Calculated change in volume per atom and distance to the site's neighbours for tellurium-doped crystals

Listed below are 9 tellurium-doped crystals together with their change in volume per atom and distance to the site's neighbours. All values were obtained from r2SCAN calculations performed in the unnamed code.

| crystal | crystal structure | defect | change in volume (%) | mean distance to neighbours (Å) |
|---|---|---|---|---|
| Al4SbAsP2 | R3m | Te-doped, cell of 32 atoms | -0.5 | 2.682 |
| AgBr | wurtzite | Te-doped, cell of 48 atoms | -0.1 | 2.674 |
| Si | diamond | Te-doped, cell of 54 atoms | 0.9 | 2.642 |
| Ti3Se4 | P6_3/m | Te-doped, cell of 28 atoms | 1.2 | 2.753 |
| Ga2SbAs | R3m | Te-doped, cell of 32 atoms | 1.3 | 2.720 |
| In3Sb2P | P3m1 | Te-doped, cell of 24 atoms | 1.5 | 2.926 |
| Ga3In3SbAs5 | P3m1 | Te-doped, cell of 48 atoms | 1.7 | 2.807 |
| Sn | diamond | Te-doped, cell of 32 atoms | 1.8 | 3.006 |
| Tl3SbS3 | R3m | Te-doped, cell of 28 atoms | 2.7 | 2.811 |

In general, a larger distance to the site's neighbours is accompanied by a larger change in volume per atom, with some exceptions. Te-doped Al4SbAsP2 and Te-doped Si run against the tendency: with a distance to the site's neighbours of 2.682 Å against 2.642 Å, Te-doped Al4SbAsP2 has the larger distance to the site's neighbours, whereas its change in volume per atom, -0.5 % against 0.9 %, is smaller. Of the crystals listed, Te-doped Sn has the largest distance to the site's neighbours (3.006 Å) and Te-doped Si the smallest (2.642 Å).